Each row of the table is one of 9 films that contain titanium. The columns give work function and density of states near the Fermi level, calculated with AM05 and the program Quantum ESPRESSO. The geometries used here come from an earlier relaxation with PBEsol.

| crystal | crystal structure | film | work function (eV) | DOS within 0.2 eV of the Fermi level (states/eV per atom) |
|---|---|---|---|---|
| Ti9Se2O7(10-11) | – | 7 Å, Se at the surface | 4.378 | 0.696 |
| TiMoN2(10-10) | P-3m1 | 9.8 Å | 4.199 | 0.446 |
| HfTiSi2(100) | Pmn2_1 | 7.4 Å | 3.725 | 0.585 |
| Ti7Te2S5(11-20) | – | 11 Å, Te at the surface | 3.635 | 0.760 |
| TiS(11-20) | – | 11 Å, S at the surface | 3.528 | 0.806 |
| TiO(10-11) | – | 7 Å, O at the surface | 3.467 | 0.533 |
| Ti11Ta2(0001) | – | 12 Å, Ta at the surface | 3.370 | 1.062 |
| Ti11Nb2(0001) | – | 12 Å, Nb at the surface | 3.313 | 1.006 |
| Zr2Ti11(0001) | – | 12 Å, Zr at the surface | 2.817 | 0.875 |

Compare any two crystals in the table. In most cases, the one with the larger work function has the lower density of states near the Fermi level. An exception to the trend: Ti9Se2O7(10-11) has a larger work function than TiO(10-11) (4.378 eV against 3.467 eV), but a higher density of states near the Fermi level (0.696 states/eV per atom against 0.533 states/eV per atom).

The work function hardly separates TiS(11-20) from TiO(10-11): 3.528 eV against 3.467 eV. The density of states near the Fermi level separates them clearly: 0.806 states/eV per atom against 0.533 states/eV per atom. The work function ranges from 2.817 eV for Zr2Ti11(0001) to 4.378 eV for Ti9Se2O7(10-11). So Ti9Se2O7(10-11) has the largest value, and Zr2Ti11(0001) has the smallest.